**Data for bromine-doped crystals: substitution energy, change in volume per atom and distance to the site's neighbours**

This table contains calculated substitution energy, change in volume per atom and distance to the site's neighbours for 9 bromine-doped crystals. Method: PET-MAD-S 1.6. Code: UPET 0.3.1.

```
crystal     crystal structure                      defect  substitution energy (eV)  change in volume (%)  mean distance to neighbours (Å)
HfC                 rock salt  Br-doped, cell of 32 atoms                     2.205                  3.42                            2.557
In2CuAsSe2              I-4m2  Br-doped, cell of 30 atoms                     0.218                  1.64                            2.886
Zn2TeSe                    P2  Br-doped, cell of 24 atoms                    -0.361                  0.36                            3.007
OsSe2                    Pa-3  Br-doped, cell of 24 atoms                     1.150                  0.93                            2.615
HgS               zinc blende  Br-doped, cell of 32 atoms                    -0.701                  1.57                            2.987
SnS                      Pnma  Br-doped, cell of 32 atoms                     0.060                  1.58                            3.015
Rb2SbCl6                Fm-3m  Br-doped, cell of 36 atoms                     0.115                  2.74                            2.823
CdTe                 wurtzite  Br-doped, cell of 36 atoms                    -0.255                  0.13                            3.003
SnTe                rock salt  Br-doped, cell of 32 atoms                    -0.328                  0.46                            3.287
```

Br-doped SnTe has the largest distance to the site's neighbours in the table, 3.287 Å. The smallest is that of Br-doped HfC, 2.557 Å. A larger distance to the site's neighbours mostly goes with a lower substitution energy in these crystals. A deviation: Br-doped SnS has distance to the site's neighbours 3.015 Å and substitution energy 0.060 eV, while Br-doped HgS has distance to the site's neighbours 2.987 Å and substitution energy -0.701 eV. Although the distance to the site's neighbours of Br-doped SnS is larger, its substitution energy is higher. The 3 crystals that contain tellurium have a mean distance to the site's neighbours of 3.099 Å, the remaining ones 2.814 Å.

All defects are taken as neutral, and their energies are for atoms exchanged with the pure elements.